### Table of maximum zone-centre phonon frequency without LO shift and mean nearest-neighbour distance for crystals of three elements

I ran PBE calculations in SIESTA for 12 crystals of three elements, and the table collects the resulting maximum zone-centre phonon frequency without LO shift and mean nearest-neighbour distance.

| crystal | max. phonon at Γ, no LO shift (cm⁻¹) | mean nearest-neighbour distance (Å) |
|---|---|---|
| Ba4GeBr4 (P-43m) | 143.5 | 3.218 |
| Cd2HgTe3 (I-4m2) | 152.3 | 2.853 |
| TiBrCl (P4/nmm) | 224.9 | 2.787 |
| Cd3Te2Se (P6_3mc) | 193.1 | 2.760 |
| CdZnS2 (P4/mmm) | 273.5 | 2.672 |
| Mg2ZnCu3 (R-3m) | 312.6 | 2.642 |
| TiNiSn (half-Heusler) | 226.8 | 2.580 |
| ZrSiC2 (P3m1) | 830.3 | 2.014 |
| GePbO4 (Cmmm) | 662.5 | 1.989 |
| MnWO4 (Cmmm) | 673.1 | 1.960 |
| AlInO3 (R3c) | 661.4 | 1.959 |
| ZnGeN2 (R3m) | 739.3 | 1.905 |

Crystals with a larger mean nearest-neighbour distance tend to have a lower maximum zone-centre phonon frequency without LO shift, though this is a tendency rather than a strict rule. ZrSiC2 goes against this. Its mean nearest-neighbour distance is larger than that of AlInO3 (2.014 Å against 1.959 Å), yet its maximum zone-centre phonon frequency without LO shift is higher (830.3 cm⁻¹ against 661.4 cm⁻¹). Of all the entries, Ba4GeBr4 comes out with the largest mean nearest-neighbour distance (3.218 Å) and ZnGeN2 with the smallest (1.905 Å).